# Results for crystals that contain cadmium: minimum direct gaps

For 15 crystals that contain cadmium, minimum direct gaps were calculated with LDA (VWN) in FLEUR MaX-R8.1 and are given in the table. Relaxation of the structures had been done with PBEsol, ahead of the calculations listed here. Unlike the other columns, the mean atomic mass followed directly from the formula.

| crystal | minimum direct gap (eV) | mean atomic mass (u) |
|---|---|---|
| CdPbTe2 (P-4m2) | 1.085 | 144 |
| Cd4Te3Se (P3m1) | 0.179 | 114 |
| ZnCdTe2 (P3m1) | 0.571 | 108 |
| Cd3Hg2S5 (I-4m2) | 0.161 | 90 |
| MgCd2Se3 (P3m1) | 0.820 | 81 |
| MgCdHgS3 (P3m1) | 0.591 | 72 |
| BeCd3Se2S2 (Cmm2) | 1.169 | 71 |
| MgCd2SeS2 (Imm2) | 1.341 | 65 |
| Cd2HgF6 (P-3m1) | 1.685 | 60 |
| Zn2CdS3 (I-4m2) | 1.436 | 57 |
| CdSnO3 (R-3) | 1.162 | 56 |
| Zn2BeCd3S6 (P3m1) | 1.279 | 56 |
| Zn3CdS4 (P-43m) | 1.594 | 55 |
| Zn5CdS6 (P3m1) | 1.455 | 53 |
| Mg2ZnCdO4 (P4/mmm) | 2.243 | 36 |

A tendency showed between mean atomic mass and minimum direct gap: as one rose, the other mostly fell. CdPbTe2 and Cd3Hg2S5 did not fit the tendency. CdPbTe2 had the higher mean atomic mass, 144 u against 90 u, and still the larger minimum direct gap, 1.085 eV against 0.161 eV. Averaged over the 3 crystals that contain tellurium, the minimum direct gap was 0.612 eV. For the rest it was 1.245 eV. In minimum direct gap, the table spanned 0.161 eV (Cd3Hg2S5) to 2.243 eV (Mg2ZnCdO4).